Computed maximum atomic spin moment and band gap for crystals of space group R3

We calculated the maximum atomic spin moment and band gap of 10 crystals of space group R3 with PBE, using the unnamed plane-wave code, and collected the results in this table.

```json
[
  {"crystal": "HfTiNi2O6", "max. spin moment of an atom (μB)": 1.55, "band gap (eV)": 1.18},
  {"crystal": "LiHf2FeO6", "max. spin moment of an atom (μB)": 3.79, "band gap (eV)": 1.05},
  {"crystal": "GaFeSb2O6", "max. spin moment of an atom (μB)": 3.65, "band gap (eV)": 0.69},
  {"crystal": "Ni3SO6", "max. spin moment of an atom (μB)": 1.58, "band gap (eV)": 0.47},
  {"crystal": "TiCo2SnO6", "max. spin moment of an atom (μB)": 2.48, "band gap (eV)": 0.19},
  {"crystal": "CoSbO3", "max. spin moment of an atom (μB)": 2.31, "band gap (eV)": 0.00},
  {"crystal": "ZnCuSn2O6", "max. spin moment of an atom (μB)": 0.63, "band gap (eV)": 0.00},
  {"crystal": "TiTaMn2O6", "max. spin moment of an atom (μB)": 3.99, "band gap (eV)": 0.00},
  {"crystal": "FeRuBi2O6", "max. spin moment of an atom (μB)": 3.45, "band gap (eV)": 0.00},
  {"crystal": "VMn2AlO6", "max. spin moment of an atom (μB)": 3.71, "band gap (eV)": 0.00}
]
```

Knowing the maximum atomic spin moment of a crystal here doesn't tell you much about its band gap. HfTiNi2O6 and Ni3SO6 nearly match in maximum atomic spin moment (1.55 μB and 1.58 μB), while their values of band gap, 1.18 eV and 0.47 eV, are clearly apart.